For each of 11 sulfur vacancies, the table gives outward shift of the neighbours, gap between filled and empty levels and defect formation energy. The values come from calculations with PBEsol, carried out in VASP.

```
crystal         crystal structure                                               defect  mean outward shift of neighbours (Å)  gap between filled and empty levels (eV)  defect formation energy (eV)
Mg3Zn3CdHg5S12               P31m            S vacancy (site 4 of 6), cell of 23 atoms                                 −0.35                                      1.15                         1.663
CsLuS2                   P6_3/mmc                          S vacancy, cell of 31 atoms                                  0.08                                      0.00                         4.744
YTlS2                        R-3m                          S vacancy, cell of 27 atoms                                  0.14                                      0.50                         3.768
Rb2S                         Pnma                          S vacancy, cell of 23 atoms                                  0.10                                      0.55                         3.822
Mg2Pb2Se3S                     Cm  S vacancy (next to 2 Mg and 4 Pb), cell of 31 atoms                                 −0.09                                      0.41                         2.577
Mg3ZnS4                      Cmmm  S vacancy (next to 4 Mg and 2 Zn), cell of 31 atoms                                 −0.17                                      1.11                         3.284
V2SiS2N2                    P-6m2                          S vacancy, cell of 27 atoms                                  0.08                                      0.00                         2.452
Zn3SeS2                      P3m1            S vacancy (site 2 of 4), cell of 35 atoms                                 −0.23                                      1.42                         3.746
Zn5CdS6                      P3m1            S vacancy (site 1 of 6), cell of 35 atoms                                 −0.25                                      1.65                         3.726
PbSnS2                       C2/m  S vacancy (next to 4 Pb and 2 Sn), cell of 31 atoms                                 −0.09                                      0.07                         1.970
K3Na3B2S6                     P-1            S vacancy (site 2 of 3), cell of 27 atoms                                  0.00                                      0.89                         3.807
```

Across the table, the outward shift of the neighbours ranges from −0.35 Å for the S vacancy in Mg3Zn3CdHg5S12 to 0.14 Å for the S vacancy in YTlS2. Crystals with a larger gap between filled and empty levels tend to have a smaller outward shift of the neighbours. An exception is the S vacancy in Rb2S: its gap between filled and empty levels is larger than that of the S vacancy in PbSnS2 (0.55 eV against 0.07 eV), but its outward shift of the neighbours is larger (0.10 Å against −0.09 Å). The S vacancy in YTlS2 and the S vacancy in CsLuS2 also depart from the tendency. The S vacancy in YTlS2 has the larger gap between filled and empty levels (0.50 eV vs. 0.00 eV) but the larger outward shift of the neighbours (0.14 Å vs. 0.08 Å).

Neutral defects only. The reference for exchanged atoms is the pure elements.